The values of density and volume per atom in this table are calculated, not measured. They come from PBE runs in VASP 6.6.1 for 8 crystals that contain tellurium. The mean atomic mass is not a calculated result. It follows from the formula.

| crystal | structure | density (g/cm³) | mean atomic mass (u) | volume per atom (Å³) |
|---|---|---|---|---|
| Be3Te4 | P-42m | 5.01 | 77 | 25.44 |
| Ga2Te2S | I4/mmm | 5.59 | 85 | 25.36 |
| Tl2Te2S | P6/mmm | 5.35 | 139 | 43.18 |
| Sn2TeO3 | P-62m | 3.62 | 69 | 31.60 |
| GeSnTe3 | P4mm | 5.40 | 115 | 35.33 |
| Ba2ReTe4 | P6/mmm | 6.17 | 139 | 37.36 |
| Sc3Te2 | P4/mmm | 4.68 | 78 | 27.68 |
| Be2Te | R3m | 4.81 | 49 | 16.77 |

Where the mean atomic mass is higher, the density is mostly higher too. Tl2Te2S and Ga2Te2S do not fit the tendency. The mean atomic mass is 139 u for Tl2Te2S and 85 u for Ga2Te2S. The density is 5.35 g/cm³ for Tl2Te2S and 5.59 g/cm³ for Ga2Te2S, so the density of Tl2Te2S is lower. Tl2Te2S is the less dense of the two, even with heavier atoms. Its volume per atom is 43.18 Å³, while that of Ga2Te2S is 25.36 Å³. As density is mean atomic mass divided by volume per atom, the volume difference decides it. Ba2ReTe4 has the highest density in the table, at 6.17 g/cm³. Sn2TeO3 has the lowest, at 3.62 g/cm³.